VASP calculations with v2-sregTM give the effective electron mass and band gap of the 9 crystals of three elements listed here. Structures were relaxed beforehand with r2SCAN. Mean atomic masses are taken from the formulas rather than computed.

```
crystal                electron mass (mₑ)  band gap (eV)  mean atomic mass (u)
HfSnO3 (R3m)                        0.387           2.78                  69.0
LiInS2 (R-3m)                       0.481           2.03                  46.5
Al5SbAs4 (Imm2)                     0.330           1.06                  55.6
V2MoO8 (Cmm2)                       1.012           0.92                  29.6
Zn2TeSe (P3m1)                      0.126           0.85                  84.3
TiPdGe (half-Heusler)               1.096           0.64                  75.6
ZrPdGe (half-Heusler)               0.673           0.61                  90.1
HfPdGe (half-Heusler)               0.628           0.54                 119.2
Ga5SbAs4 (Imm2)                     0.042           0.48                  77.0
```

- Where the band gap is larger, the mean atomic mass is usually lower.
- Counter to this, the mean atomic mass of HfSnO3 (69.0 u) is higher than that of V2MoO8 (29.6 u), although HfSnO3 has the larger band gap (2.78 eV against 0.92 eV).
- The band gap ranges from 0.48 eV for Ga5SbAs4 to 2.78 eV for HfSnO3.